Maximum gap near the Fermi level, maximum shift of a host atom and outward shift of the neighbours in a set of point defects in crystals that contain aluminium

The table below gives the maximum gap near the Fermi level, maximum shift of a host atom and outward shift of the neighbours of 12 point defects in crystals that contain aluminium, calculated with PBEsol in GPAW.

| crystal | crystal structure | defect | max. gap near the Fermi level (eV) | max. shift of a host atom (Å) | mean outward shift of neighbours (Å) |
|---|---|---|---|---|---|
| AlIn2SbP2 | Imm2 | In-on-Al antisite, cell of 30 atoms | 0.327 | 0.152 | 0.1 |
| Al2AsP | P3m1 | P-on-Al antisite (next to 3 As and 1 P), cell of 36 atoms | 0.440 | 0.044 | 0.0 |
| Ga3AlAs4 | P3m1 | Ga-on-Al antisite, cell of 32 atoms | 0.548 | 0.010 | 0.0 |
| AlGa6SbAs6 | Cm | Al-on-Ga antisite (site 1 of 6), cell of 28 atoms | 0.402 | 0.007 | 0.0 |
| AlF3 | Cmcm | Al vacancy (site 2 of 2), cell of 23 atoms | 6.671 | 0.396 | 0.0 |
| AlHO2 | – | O vacancy (4-fold site), sheet, cell of 31 atoms | 2.370 | 0.114 | 0.0 |
| Al5InAs6 | Cm | As vacancy (site 2 of 6), cell of 23 atoms | 0.295 | 1.033 | -0.1 |
| ZnAl4CdO8 | Cm | O vacancy (site 8 of 8), cell of 27 atoms | 2.196 | 0.457 | -0.1 |
| AlGa5Sb2As4 | Cm | Ga vacancy (site 4 of 5), cell of 23 atoms | 0.275 | 0.214 | -0.2 |
| Al2GaAs3 | Cm | As vacancy (site 3 of 6), cell of 35 atoms | 0.445 | 0.550 | -0.3 |
| AlGa4As5 | I-4 | As vacancy (next to 4 Ga), cell of 39 atoms | 0.601 | 0.286 | -0.3 |
| AlInAs2 | R3m | In vacancy (site 1 of 2), cell of 31 atoms | 0.473 | 0.407 | -0.3 |

The maximum gap near the Fermi level ranges from 0.275 eV for the Ga vacancy in AlGa5Sb2As4 to 6.671 eV for the Al vacancy in AlF3. There is no clear connection between the maximum gap near the Fermi level and the maximum shift of a host atom of these crystals. Taking only the 8 crystals that contain arsenic, the maximum gap near the Fermi level averages 0.435 eV. The remaining crystals average 2.891 eV. Compare the P-on-Al antisite in Al2AsP (maximum gap near the Fermi level 0.440 eV, maximum shift of a host atom 0.044 Å) with the As vacancy in Al2GaAs3 (maximum gap near the Fermi level 0.445 eV, maximum shift of a host atom 0.550 Å): the first property is nearly equal, the second is not.